Density, longitudinal speed of sound, maximum zone-centre phonon frequency without LO shift and minimum optical phonon frequency of crystals of space group R3m

For 9 crystals of space group R3m we computed the density, longitudinal speed of sound, maximum zone-centre phonon frequency without LO shift and minimum optical phonon frequency with MACE-MPA-0 in MACE 0.3.16, and the results are collected in the table.

| crystal | density (g/cm³) | longitudinal speed of sound (km/s) | max. phonon at Γ, no LO shift (cm⁻¹) | min. optical phonon at Γ (cm⁻¹) |
|---|---|---|---|---|
| ScAlGa2N4 | 5.646 | 8.129 | 684 | 99.3 |
| TiMoCN | 7.103 | 7.402 | 543 | 56.0 |
| SrZrO2 | 4.832 | 5.367 | 475 | 96.9 |
| RbLiTaNbO6 | 5.692 | 5.293 | 870 | 77.7 |
| NiCu2Pt | 12.230 | 4.697 | 251 | 67.4 |
| ZrMoSiN | 6.632 | 4.645 | 356 | 106.1 |
| GdYO2 | 6.004 | 4.529 | 336 | 77.5 |
| Li4ZnGaAg2 | 5.004 | 3.768 | 362 | 62.5 |
| Ge2TeSe | 5.654 | 2.875 | 174 | 68.2 |

If you compare two crystals from the table, the one with the higher longitudinal speed of sound usually also has the higher maximum zone-centre phonon frequency without LO shift. The tendency does not hold for NiCu2Pt and Li4ZnGaAg2. The longitudinal speed of sound of NiCu2Pt is higher, 4.697 km/s compared with 3.768 km/s, but its maximum zone-centre phonon frequency without LO shift, 251 cm⁻¹, is lower than that of Li4ZnGaAg2, 362 cm⁻¹.

With nearly equal longitudinal speed of sound (5.367 km/s and 5.293 km/s), SrZrO2 and RbLiTaNbO6 still end up with quite different values of the maximum zone-centre phonon frequency without LO shift, 475 cm⁻¹ and 870 cm⁻¹. The mean longitudinal speed of sound is 6.725 km/s among the 3 crystals that contain nitrogen and 4.421 km/s among the rest. In the longitudinal speed of sound column the two ends are ScAlGa2N4 and Ge2TeSe: ScAlGa2N4 has the highest longitudinal speed of sound with 8.129 km/s, and Ge2TeSe the lowest longitudinal speed of sound with 2.875 km/s.

A word of caution: whether each of these crystals can be made is not something these calculations show. Some exist only on paper.